# Results for point defects in crystals that contain sulfur: defect formation energy and maximum shift of a host atom

For 10 point defects in crystals that contain sulfur, the table lists defect formation energy and maximum shift of a host atom. These are calculated values, obtained with PET-OMat-S+D3(BJ) in UPET.

| crystal | crystal structure | defect | defect formation energy (eV) | max. shift of a host atom (Å) |
|---|---|---|---|---|
| Ga2SeS | P-3m1 | Li interstitial, cell of 49 atoms | -1.0 | 0.12 |
| Zn5SeS4 | I-4 | Se-on-S antisite, cell of 30 atoms | 0.5 | 0.09 |
| In4Se3S | P3m1 | H interstitial, cell of 33 atoms | 1.0 | 0.34 |
| Rb2S | Pnma | H interstitial, cell of 25 atoms | 1.2 | 0.22 |
| Cd8Te6SeS | Pmm2 | Cd vacancy (next to 2 Se and 2 Te), cell of 31 atoms | 2.3 | 0.44 |
| Al8Se5S3 | P3m1 | Al vacancy (site 5 of 8), cell of 47 atoms | 2.5 | 1.21 |
| Cd4Te2SeS | Pmm2 | S vacancy, cell of 31 atoms | 2.7 | 0.80 |
| TiSn2Se3S3 | P3m1 | Sn vacancy (site 1 of 2), cell of 35 atoms | 2.9 | 1.76 |
| W3MoSe7S | P3m1 | W vacancy (site 1 of 3), cell of 35 atoms | 4.3 | 0.07 |
| W4TeS7 | P3m1 | W vacancy (site 3 of 4), cell of 35 atoms | 5.9 | 0.21 |

I can't see any clear relation between maximum shift of a host atom and defect formation energy in this table. The maximum shift of a host atom is largest for the Sn vacancy in TiSn2Se3S3, at 1.76 Å, and smallest for the W vacancy in W3MoSe7S, at 0.07 Å. The defects are all neutral, and their energies refer to atoms exchanged with the pure elements.